# Band gap and mean nearest-neighbour distance of crystals that contain oxygen

For 9 crystals that contain oxygen we calculated the band gap and mean nearest-neighbour distance with PBE, using GPAW. The results are collected in the table below.

```
crystal             band gap (eV)  mean nearest-neighbour distance (Å)
MoSiH2O6 (R-3)               1.30                                 1.55
YNbSi2O8 (I-4)               2.71                                 1.75
In2GeSnO7 (Cm)               1.52                                 1.91
TiTaO4 (P-4m2)               0.00                                 1.98
Zn3SeO2 (Imm2)               0.00                                 2.08
SrCaPt3O8 (R3m)              0.76                                 2.10
SrNbCrPbO6 (F-43m)           0.76                                 2.15
YBiO3 (P3m1)                 2.42                                 2.33
NaLaO2 (R-3m)                3.90                                 2.50
```

The data show no consistent trend linking the mean nearest-neighbour distance to the band gap.